Calculated net spin moments per atom of crystals that contain aluminium

This table records the net spin moments per atom calculated for 15 crystals that contain aluminium. VASP was used with AM05 throughout. The geometries used here came from an earlier relaxation with PBEsol. The column of mean atomic mass was derived from the formulas alone.

```
crystal     structure  mean atomic mass (u)  net moment per atom (μB)
AlFe2O4        spinel                  29.0                     1.287
AlCo2O4        spinel                  29.8                     1.000
V2Zn5Al          C222                  57.0                     0.534
AlFe2B2          Cmmm                  32.1                     0.466
AlNi2O4        spinel                  29.8                     0.428
VAlO3             R-3                  25.2                     0.401
V2AlGaO6           R3                  29.5                     0.400
MnAlBi2O6          R3                  59.6                     0.400
Ti2AlGaO6          R3                  28.8                     0.200
TiAlO3            R3c                  24.6                     0.200
AlNi3      Cu3Au type                  50.8                     0.170
Mn2AlB2          Cmmm                  31.7                     0.136
Ti4Al6Co7       Im-3m                  45.1                     0.115
Al4CoNi3        Im-3m                  42.9                     0.073
V2Zn3Al3         C222                  47.4                     0.026
```

No crystal in the table had a net spin moment per atom above that of AlFe2O4, which was 1.287 μB, or below that of V2Zn3Al3, which was 0.026 μB. The mean atomic mass and the net spin moment per atom appeared unrelated across the table. Although AlFe2O4 and Ti2AlGaO6 were almost equal in mean atomic mass (29.0 u and 28.8 u), their net spin moment per atom was not: 1.287 μB for AlFe2O4 and 0.200 μB for Ti2AlGaO6.

Calculations of this kind did not show whether all of these crystals can be made, and some of them exist only on paper.